### Mean nearest-neighbour distance, shear modulus and longitudinal speed of sound for a set of crystals of space group P-3m1 that contain palladium

The table lists the mean nearest-neighbour distance, shear modulus and longitudinal speed of sound of 11 crystals of space group P-3m1 that contain palladium. All values were calculated with MACE-MPA-0 in MACE.

| crystal | mean nearest-neighbour distance (Å) | shear modulus (GPa) | longitudinal speed of sound (km/s) |
|---|---|---|---|
| NiAu2PdSn4 | 2.702 | 27 | 3.48 |
| PdPtTe2 | 2.829 | 18 | 3.57 |
| CuPdSn2 | 2.695 | 22 | 3.63 |
| Th3HfPd12 | 2.885 | 60 | 4.38 |
| ThHf3Pd12 | 2.821 | 73 | 4.66 |
| AlPd2Si2 | 2.456 | 17 | 4.84 |
| CoCuPd | 2.599 | 67 | 5.12 |
| FeCoPd | 2.574 | 66 | 5.17 |
| Ni5Pd | 2.490 | 73 | 5.55 |
| Fe3Co2Pd | 2.463 | 67 | 5.68 |
| FeNi4Pd | 2.529 | 79 | 5.72 |

The shear modulus is highest for FeNi4Pd (79 GPa) and lowest for AlPd2Si2 (17 GPa). Crystals with a higher longitudinal speed of sound mostly have a higher shear modulus. The tendency does not hold for AlPd2Si2 and NiAu2PdSn4. The longitudinal speed of sound of AlPd2Si2 is higher (4.84 km/s, against 3.48 km/s for NiAu2PdSn4). Its shear modulus is lower (17 GPa, against 27 GPa).